## Computed formation energy and volume per atom for crystals of space group Pmma

The formation energy and volume per atom of 10 crystals of space group Pmma are listed in the table below. All values were calculated at the PBE level with VASP 6.6.1.

| crystal | formation energy (eV/atom) | volume per atom (Å³) |
|---|---|---|
| Zn5Ni7B3 | -0.235 | 10.68 |
| MnGaNi3Si | -0.359 | 11.75 |
| LaGeNO2 | -1.770 | 11.79 |
| Mn5CoRh6C3 | 0.157 | 12.28 |
| Mn2ZnSi2 | -0.201 | 13.02 |
| NbAlO4 | -2.736 | 13.39 |
| WSeO6 | -1.032 | 14.52 |
| HoMnAl3Si | -0.416 | 16.85 |
| DyMnZn4 | -0.096 | 17.61 |
| KIn4Ni | -0.113 | 25.64 |

- Within this set, the formation energy and the volume per atom appear to be unrelated.
- The 3 crystals that contain oxygen have a mean formation energy of -1.846 eV/atom, compared with -0.180 eV/atom for the others.
- The lowest formation energy is obtained for NbAlO4, with -2.736 eV/atom, and the highest for Mn5CoRh6C3, with 0.157 eV/atom.

Volumes obtained with PBE are usually slightly larger than measured ones, so that the densities are slightly too low.